Crystals of space group Ama2: density and mean nearest-neighbour distance

We ran PBEsol calculations in GPAW on 11 crystals of space group Ama2, and the table shows the resulting density and mean nearest-neighbour distance. Note on the columns: the mean atomic mass follows from the formula alone and does not depend on the calculations.

| crystal | mean atomic mass (u) | density (g/cm³) | mean nearest-neighbour distance (Å) |
|---|---|---|---|
| SiC | 20 | 2.996 | 1.71 |
| SiGe | 50 | 3.900 | 2.38 |
| CuGeP2 | 50 | 4.442 | 2.26 |
| AgGaS2 | 60 | 4.683 | 2.33 |
| ZnSiAs2 | 61 | 4.695 | 2.36 |
| CsAg2Br2Cl | 91 | 4.737 | 2.78 |
| GaAgTe2 | 108 | 5.982 | 2.64 |
| MnCu2Sn | 75 | 8.948 | 2.59 |
| Ni2CuSn | 75 | 9.703 | 2.53 |
| WMo | 140 | 14.739 | 2.58 |
| TaW | 182 | 17.861 | 2.64 |

Of all the crystals in the table, CsAg2Br2Cl has the largest mean nearest-neighbour distance at 2.78 Å, while SiC has the smallest at 1.71 Å. Crystals with a larger mean nearest-neighbour distance mostly have a higher mean atomic mass as well, although the trend is not strict. CsAg2Br2Cl and WMo break the pattern: CsAg2Br2Cl has the larger mean nearest-neighbour distance of the two (2.78 Å versus 2.58 Å), and still its mean atomic mass (91 u) is lower than that of WMo (140 u).